The table below lists the densities of states near the Fermi level of 10 crystals that contain niobium, calculated with r2SCAN in VASP. Before these calculations, the structures had been relaxed with a different method, PBE. Mean atomic masses were taken from the formulas, not from the calculations.

```
crystal	structure	DOS within 0.2 eV of the Fermi level (states/eV per atom)	mean atomic mass (u)
TiNbC	P3m1	0.959	50.9
TaNbS5	Amm2	0.538	62.0
NbO2	P4_2/mnm	0.484	41.6
NbW2Mo2	Cm	0.434	130.5
Ti3NbB4	Pm	0.427	35.0
TaNbS5	I4mm	0.424	62.0
NbMo2CN2	P3m1	0.327	54.1
TiNb2C3	Immm	0.313	45.0
Ba2TiNbO6	Fm-3m	0.232	51.1
NbN	WC type	0.087	53.5
```

Compare the mean atomic mass and density of states near the Fermi level columns: no clear pattern links them. TiNbC and Ba2TiNbO6 have nearly the same mean atomic mass (50.9 u and 51.1 u), but their density of states near the Fermi level differs clearly: 0.959 states/eV per atom against 0.232 states/eV per atom. Among these crystals, NbN has the lowest density of states near the Fermi level (0.087 states/eV per atom) and TiNbC the highest (0.959 states/eV per atom).